Below you'll find density of states near the Fermi level and maximum atomic spin moment for 15 films that contain silicon. These are calculated values (LDA, run in VASP 6.6.1). Before these calculations, the structures had been relaxed with PBEsol, which is another method.

| crystal | crystal structure | film | DOS within 0.2 eV of the Fermi level (states/eV per atom) | max. spin moment of an atom (μB) |
|---|---|---|---|---|
| MnCoSi(100) | Pnma | 8.4 Å | 0.93 | 3.216 |
| MnCdCoSi(110) | P4mm | 7.8 Å | 0.76 | 2.846 |
| Mn2SiGe(100) | P2_1 | 13.7 Å | 0.76 | 2.600 |
| MnSi(001) | P2_13 | 6.7 Å | 0.74 | 2.534 |
| LaMnSi2(001) | Cmcm | 10.0 Å | 0.67 | 2.530 |
| CrCo2Si(110) | Heusler | 7.9 Å | 1.17 | 2.408 |
| CaMnSi(100) | P4/nmm | 9.7 Å | 0.80 | 2.119 |
| Mn3Si(110) | Fm-3m | 7.9 Å | 1.39 | 1.704 |
| FePdSi4(11-20) | R-3m | 3.8 Å | 0.57 | 0.512 |
| Co3Si2(11-20) | P-6m2 | 3.8 Å | 1.10 | 0.502 |
| CoRuSiGe(100) | P2_1 | 13.9 Å | 0.62 | 0.430 |
| VSi2(0001) | P6_222 | 10.5 Å | 0.85 | 0.408 |
| Ti4AlSi3(001) | – | 10 Å, Al at the surface | 0.92 | 0.400 |
| VMo2Si5Ge(010) | Cm | 9.0 Å | 0.68 | 0.236 |
| CoWSi(110) | – | 8 Å, W at the surface | 1.22 | 0.000 |

The maximum atomic spin moment ranges from 0.000 μB for CoWSi(110) up to 3.216 μB for MnCoSi(100). I don't see any clear relation between the density of states near the Fermi level and the maximum atomic spin moment in this table. For the 7 crystals that contain manganese, the mean maximum atomic spin moment is 2.507 μB. For all the others it is 0.612 μB. MnCoSi(100) and Ti4AlSi3(001) have nearly the same density of states near the Fermi level (0.93 states/eV per atom and 0.92 states/eV per atom), but clearly different values of maximum atomic spin moment: 3.216 μB and 0.400 μB.